Density and lattice parameter a for a set of crystals with the fcc structure

Calculations with revPBE+D4 in VASP 6.6.1 were carried out for 10 crystals with the fcc structure, and the resulting density and lattice parameter a are collected in the table.

| crystal | density (g/cm³) | a (Å) |
|---|---|---|
| Sb | 7.90 | 4.678 |
| Au | 19.06 | 4.094 |
| Cu | 9.37 | 3.558 |
| Ti | 4.61 | 4.100 |
| Hf | 13.20 | 4.478 |
| Al | 2.87 | 3.969 |
| Nb | 8.37 | 4.193 |
| W | 18.95 | 4.009 |
| Zn | 7.52 | 3.865 |
| Rh | 12.73 | 3.772 |

The smallest lattice parameter a is obtained for Cu (3.558 Å) and the largest lattice parameter a for Sb (4.678 Å). No consistent tendency linking lattice parameter a to density can be made out from these data.